**Worked example on crystals of three elements: volume per atom, maximum atomic spin moment and formation energy**

For this exercise, the volume per atom, maximum atomic spin moment and formation energy of 17 crystals of three elements were calculated with PBE, using VASP, and collected in the table below.

| crystal | volume per atom (Å³) | max. spin moment of an atom (μB) | formation energy (eV/atom) |
|---|---|---|---|
| Ca2MnP2 (Cm) | 21.94 | 3.96 | −0.891 |
| Mn3Ni20As6 (Fm-3m) | 12.67 | 3.94 | −0.093 |
| NaCrF3 (Cmcm) | 12.72 | 3.69 | −2.381 |
| Sr8V3Rh2 (P-4m2) | 34.94 | 3.15 | 0.527 |
| Y4Fe3B6 (R-3m) | 13.79 | 2.94 | −0.397 |
| La2Cr2In (Pbam) | 25.24 | 2.67 | 0.127 |
| Nb2CrN3 (Immm) | 10.22 | 2.56 | −0.817 |
| MnMoP2 (P-3m1) | 13.56 | 1.77 | −0.582 |
| CoNiCu2 (P2/c) | 11.43 | 1.65 | 0.048 |
| CrRuB (Pmma) | 10.44 | 1.35 | −0.234 |
| MnCr2B (Pnma) | 10.00 | 1.31 | −0.185 |
| Zr9Fe2Sb4 (P4/mbm) | 21.37 | 1.17 | −0.503 |
| BaVS3 (P6_3/mmc) | 22.32 | 0.85 | −1.381 |
| Ni2PdSn2 (Pmma) | 16.34 | 0.00 | −0.348 |
| NiAg9Sn3 (P31m) | 18.92 | 0.00 | 0.015 |
| Sc3CoGe3 (Pnma) | 17.65 | 0.00 | −0.752 |
| Zr9V4Cr (P6_3/mmc) | 19.63 | 0.00 | 0.066 |

Comparing the columns for maximum atomic spin moment and formation energy revealed no clear tendency in either direction.